# Formation energies of crystals that contain bismuth

The table lists the formation energies of 19 crystals that contain bismuth, calculated with PBEsol in Quantum ESPRESSO. The mean atomic mass is not a result of the calculations. It follows directly from the formula.

<table>
<tr><th>crystal</th><th>mean atomic mass (u)</th><th>formation energy (eV/atom)</th></tr>
<tr><td>SnBiSbS4 (I-4m2)</td><td>82.53</td><td>-0.29</td></tr>
<tr><td>ScPb2BiO6 (P4/mmm)</td><td>76.43</td><td>-1.57</td></tr>
<tr><td>FeRuBi2O6 (C2/m)</td><td>67.09</td><td>-1.00</td></tr>
<tr><td>BiSbSe3 (Pnma)</td><td>113.53</td><td>-0.30</td></tr>
<tr><td>Li2PbBiP (P4mm)</td><td>92.21</td><td>-0.17</td></tr>
<tr><td>SnBi (Cmce)</td><td>163.84</td><td>0.00</td></tr>
<tr><td>LiHf2BiO6 (Fm-3m)</td><td>66.89</td><td>-2.51</td></tr>
<tr><td>Tl2BiSbS4 (C2/m)</td><td>108.47</td><td>-0.39</td></tr>
<tr><td>Rb3KBi8 (P-4m2)</td><td>163.95</td><td>-0.32</td></tr>
<tr><td>Al2Ga5Bi3As4 (R3m)</td><td>94.94</td><td>-0.10</td></tr>
<tr><td>NaLiVBiO6 (R3)</td><td>38.58</td><td>-1.72</td></tr>
<tr><td>Ga8Bi2SbP5 (R3m)</td><td>78.27</td><td>-0.15</td></tr>
<tr><td>Hf3Ru3BiP2 (P-6)</td><td>123.29</td><td>-0.76</td></tr>
<tr><td>HfCdBi2 (R-3m)</td><td>177.22</td><td>0.00</td></tr>
<tr><td>RuPb2BiO6 (Fm-3m)</td><td>82.04</td><td>-0.97</td></tr>
<tr><td>GaBiO3 (R3c)</td><td>65.34</td><td>-1.56</td></tr>
<tr><td>Sr2ScBiO6 (R-3)</td><td>52.52</td><td>-2.50</td></tr>
<tr><td>NaHf2BiO6 (Fm-3m)</td><td>68.49</td><td>-2.56</td></tr>
<tr><td>Ba2RuBiO6 (Fm-3m)</td><td>68.07</td><td>-1.87</td></tr>
</table>

In most cases, a crystal with a higher mean atomic mass also has a higher formation energy. Against this tendency, Hf3Ru3BiP2 has a higher mean atomic mass than Ga8Bi2SbP5 (123.29 u against 78.27 u) and still a lower formation energy (-0.76 eV/atom against -0.15 eV/atom).

Likewise, Rb3KBi8 does not fit the pattern when set beside Al2Ga5Bi3As4. Its mean atomic mass is higher (163.95 u against 94.94 u), yet the formation energy of Rb3KBi8 is lower than that of Al2Ga5Bi3As4, -0.32 eV/atom against -0.10 eV/atom. Grouping the crystals helps here: the 9 that contain oxygen have a mean formation energy of -1.81 eV/atom, the rest a mean of -0.25 eV/atom.